**Ionisation energy, electron affinity and band gap across films that contain silicon**

Here are 9 films that contain silicon, each with its ionisation energy, electron affinity and band gap. The numbers come from calculations with PBE0@PBE, run in GPAW 26.7.0. Before these calculations, the structures had already been relaxed with PBEsol.

```
crystal	crystal structure	film	ionisation energy (eV)	electron affinity (eV)	band gap (eV)
K2SiF6(110)	Fm-3m	5.7 Å	10.51	0.8	9.659
KAgSiO3(001)	C2/c	10.0 Å	5.43	1.1	4.296
SiC(10-10)	wurtzite	8.0 Å, H-capped	5.96	1.3	4.614
Y2Si3N4O3(100)	P-42_1m	11.4 Å	5.77	2.2	3.621
Si3Ge2(100)	C2/m	9.8 Å, H-capped	5.02	2.8	2.248
Si3N4(0001)	P6_3/m	5.8 Å	7.46	3.0	4.463
SiS2(110)	I-42d	9.5 Å	7.86	3.6	4.279
HfSiO4(110)	F-43m	11.7 Å	7.20	3.8	3.395
SiO2(0001)	P3_221	5.5 Å	10.04	3.8	6.191
```

K2SiF6(110) has the highest ionisation energy in the table. The lowest belongs to Si3Ge2(100). Look down the table, and a pattern appears. A larger band gap generally goes with a higher ionisation energy. Compare KAgSiO3(001) with HfSiO4(110). The band gap is 4.296 eV for KAgSiO3(001) and 3.395 eV for HfSiO4(110). The ionisation energy is 5.43 eV for KAgSiO3(001) and 7.20 eV for HfSiO4(110). So KAgSiO3(001) has the larger band gap but the lower ionisation energy. By band gap, KAgSiO3(001) and SiS2(110) are close to twins, at 4.296 eV and 4.279 eV. By ionisation energy, they are clearly apart, at 5.43 eV and 7.86 eV.